# Crystals that contain tellurium: band gap and density

Calculations with PBE in VASP 6.6.1 gave the band gap and density shown here. The table contains 17 crystals that contain tellurium. No calculation was needed for the mean atomic mass. The formula determines it.

```
crystal               band gap (eV)  mean atomic mass (u)  density (g/cm³)
ZnSnTe2 (I4/mcm)               0.00                 109.8             6.35
NbSnTe2Se2 (P2/m)              0.00                 104.1             5.92
Ge2BiSbTe2Se3 (Cm)             0.00                 107.6             5.93
ZnSn2Te2Se (P-3m1)             0.00                 106.2             6.28
Sc3GaTe5Se (Pm)                0.00                  92.2             5.02
La2CoNiTe6 (R-3)               0.00                 116.1             7.31
AuSnTeSe (R3m)                 0.00                 130.6             8.48
AgInTe2 (P-42_1m)              0.00                 119.5             6.64
Au2BiSbTe4 (Cc)                0.00                 154.4             8.24
Hg4Te3Se (Cm)                  0.00                 158.0             7.42
Mg2Ge2Te3Se (P4/mmm)           0.00                  82.0             5.30
TlSbTe2 (R-3m)                 0.17                 145.3             6.94
WTeO6 (P2_1)                   0.31                  50.9             6.24
ZnCdTeSe (Ima2)                0.33                  96.1             5.39
PtTeS (F-43m)                  0.66                 118.2             7.59
In2TeO (Ima2)                  0.85                  93.3             5.02
MnZnTe2 (Cm)                   0.96                  93.9             5.15
```

ZnSnTe2 and WTeO6 have nearly the same density, at 6.35 g/cm³ and 6.24 g/cm³. Their values of the mean atomic mass differ clearly, at 109.8 u and 50.9 u. A higher density tends to go with a higher mean atomic mass. The rule does not hold for every pair. WTeO6 and MnZnTe2 go against this tendency. WTeO6 has the higher density of the two (6.24 g/cm³ against 5.15 g/cm³). Yet its mean atomic mass is lower (50.9 u against 93.9 u). The lower density of MnZnTe2 comes from the room its atoms take up. Its volume per atom is 30.27 Å³, against 13.55 Å³ for WTeO6. The heavier atoms of MnZnTe2 do not offset this. Density is mass over volume, so this is the entire reason.